Computed density of states near the Fermi level and Fermi velocity across crystals of two elements

The density of states near the Fermi level and Fermi velocity of 12 crystals of two elements were computed in FLEUR MaX-R8.1 at the LDA (VWN) level and are listed here. All calculations use structures previously relaxed with PBEsol.

```
crystal   structure  DOS within 0.2 eV of the Fermi level (states/eV per atom)  mean Fermi velocity (×10⁵ m/s)
SiGe          I-4m2                                                      0.365                          13.129
YAu2         I4/mmm                                                      0.361                           6.624
TiAl         P4/mmm                                                      0.918                           3.636
NbRh3    Cu3Au type                                                      0.553                           5.321
NbPd3        I4/mmm                                                      0.469                           4.582
TiPt      CsCl type                                                      1.415                           3.956
NiMo        WC type                                                      0.963                           4.454
CoAg2        I4/mmm                                                      1.146                           2.824
ScAg2        I4/mmm                                                      0.398                           5.141
LaI       NiAs type                                                      0.585                           3.766
GaFe3    Cu3Au type                                                      0.595                           2.580
ZrCu        WC type                                                      0.942                           3.518
```

Crystals with a higher Fermi velocity mostly have a lower density of states near the Fermi level. TiPt and GaFe3 run against this tendency: TiPt has the higher Fermi velocity (3.956 ×10⁵ m/s against 2.580 ×10⁵ m/s), yet its density of states near the Fermi level is higher, 1.415 states/eV per atom against 0.595 states/eV per atom. TiPt has the highest density of states near the Fermi level, 1.415 states/eV per atom, while YAu2 has the lowest, 0.361 states/eV per atom.